This table gives calculated change in volume per atom and density of states near the Fermi level for 12 point defects in crystals that contain tin. The method is r2SCAN, and the calculations were done in the unnamed plane-wave code.

```
crystal   crystal structure                      defect  change in volume (%)  DOS within 0.4 eV of the Fermi level (states/eV per atom)
NiCuPdSn               Pmmm                    12.5% Ag                  0.67                                                       0.43
CoCuSn4              P4/mmm  Ni-doped, cell of 24 atoms                 -1.22                                                       0.41
AuSn              NiAs type  Ta-doped, cell of 32 atoms                 -0.82                                                       0.40
Ir5Sn7                 I4mm  Ga-doped, cell of 36 atoms                 -0.80                                                       0.37
Au5Sn                   R32  Sc-doped, cell of 24 atoms                 -0.70                                                       0.30
Cu3Sn              P6_3/mmc                    8.33% Mn                  1.52                                                       0.27
GeSn                  P-3m1   P-doped, cell of 36 atoms                  0.05                                                       0.22
Si3Ge6Sn                R3m  Bi-doped, cell of 30 atoms                  2.56                                                       0.14
GeSn4                  C2/m  As-doped, cell of 30 atoms                 -0.54                                                       0.13
Sn                  diamond   P-doped, cell of 32 atoms                 -0.98                                                       0.12
Ge2Sn                  P3m1   P-doped, cell of 24 atoms                  0.06                                                       0.12
Ge7Sn                   R3m  Ga-doped, cell of 32 atoms                 -0.21                                                       0.09
```

The change in volume per atom is largest for Bi-doped Si3Ge6Sn, at 2.56 %, and smallest for Ni-doped CoCuSn4, at -1.22 %. The density of states near the Fermi level does not follow the change in volume per atom in any consistent way here.